For 7 crystals of space group P31m that contain arsenic, band gaps were calculated with HSE06 in VASP 6.6.1 and are given in the table. The structures used here came from an earlier relaxation with r2SCAN. The mean atomic mass needed no calculation beyond the formula.

| crystal | band gap (eV) | mean atomic mass (u) |
|---|---|---|
| Mg3Si2GeAs6 | 0.00 | 54.27 |
| In6As5N | 0.00 | 89.79 |
| In6AsN5 | 0.38 | 69.49 |
| Ga6As5N | 0.54 | 67.25 |
| Al6As5N | 1.56 | 45.88 |
| Ga6AsN5 | 2.11 | 46.94 |
| Al6AsN5 | 3.97 | 25.57 |

In most pairs of crystals, the one with the larger band gap had the lower mean atomic mass. In6AsN5 and Mg3Si2GeAs6 did not fit the tendency. In6AsN5 had the larger band gap, 0.38 eV against 0.00 eV, and still the higher mean atomic mass, 69.49 u against 54.27 u.